## Point defects in crystals that contain selenium: substitution energy and change in volume per atom

We calculate the substitution energy and change in volume per atom of 14 point defects in crystals that contain selenium. We use PBEsol and run the calculations in Quantum ESPRESSO. The table below shows the results.

```
crystal      crystal structure                                                                defect  substitution energy (eV)  change in volume (%)
Pb4SeS3                 P4/mmm                                             N-doped, cell of 32 atoms                      3.34                  -1.8
Mg2Cd4TeSe5               P3m1                                            Be-doped, cell of 48 atoms                      1.52                  -1.6
InCuSe2                  I-42d                                            Ga-doped, cell of 32 atoms                     -0.12                  -1.5
SnSe                 rock salt                                            Ga-doped, cell of 32 atoms                      0.29                  -1.3
Hg2TeSe                   P3m1                                            Au-doped, cell of 36 atoms                      0.78                  -1.2
InMo6Se8                   R-3                                             S-doped, cell of 30 atoms                     -0.54                  -0.8
Pb2SeS                  P4/mmm  As-doped, +0.75% biaxial strain in the (001) plane, cell of 32 atoms                      1.52                  -0.4
HgSe                       R3m   As-doped, −1.2% biaxial strain in the (111) plane, cell of 32 atoms                      1.00                  -0.2
Cd6SeS5                  P-3m1                                             P-doped, cell of 36 atoms                      2.02                   0.0
Zn6SeS5                   P3m1                                             P-doped, cell of 48 atoms                      2.33                   0.0
GaInCu2Se4                 I-4                                            Hg-doped, cell of 32 atoms                      1.17                   1.2
Cr2CuSe4                spinel                                            Ag-doped, cell of 28 atoms                      0.50                   2.1
CdHgSeS                   P3m1                                             I-doped, cell of 36 atoms                      0.17                   2.2
Na3CaYSe4                P-43m                                            Sr-doped, cell of 36 atoms                      1.11                   3.0
```

We find no clear link between the substitution energy and the change in volume per atom in these crystals. At the top of the substitution energy scale stands N-doped Pb4SeS3, with 3.34 eV. At the bottom stands S-doped InMo6Se8, with -0.54 eV.

The defects are neutral. Their energies are for atoms exchanged with the pure elements.